The table below lists the maximum zone-centre phonon frequency without LO shift, density and Young's modulus of 9 crystals of three elements. All values were calculated with SevenNet-l3i5 in SevenNet.

```
crystal             max. phonon at Γ, no LO shift (cm⁻¹)  density (g/cm³)  Young's modulus (GPa)
Ta2WN3 (R32)                                      523.49           15.501                 378.39
Hf4AlN3 (P6_3/mmc)                                441.92           11.696                 185.43
HfTiSi4 (F222)                                    390.50            6.198                 166.37
PdPtSi2 (P2_1/m)                                  361.64            9.688                  95.09
MnFeNi (I4mm)                                     353.72            8.658                 288.63
ZrTi3Si4 (Pmmm)                                   344.96            4.601                  49.68
Ni3AuSn2 (P6/mmm)                                 246.46            9.800                  99.58
AgPt2Ir (C2/m)                                    199.71           18.041                 129.82
GdAgPb (P6_3/mmc)                                 140.87           10.187                  59.91
```

Of the crystals in the table, Ta2WN3 has the highest maximum zone-centre phonon frequency without LO shift, at 523.49 cm⁻¹, and GdAgPb has the lowest, at 140.87 cm⁻¹. In most cases, a higher Young's modulus goes together with a higher maximum zone-centre phonon frequency without LO shift. One exception: MnFeNi has a higher Young's modulus than HfTiSi4 (288.63 GPa against 166.37 GPa), while the maximum zone-centre phonon frequency without LO shift of MnFeNi is lower (353.72 cm⁻¹ against 390.50 cm⁻¹).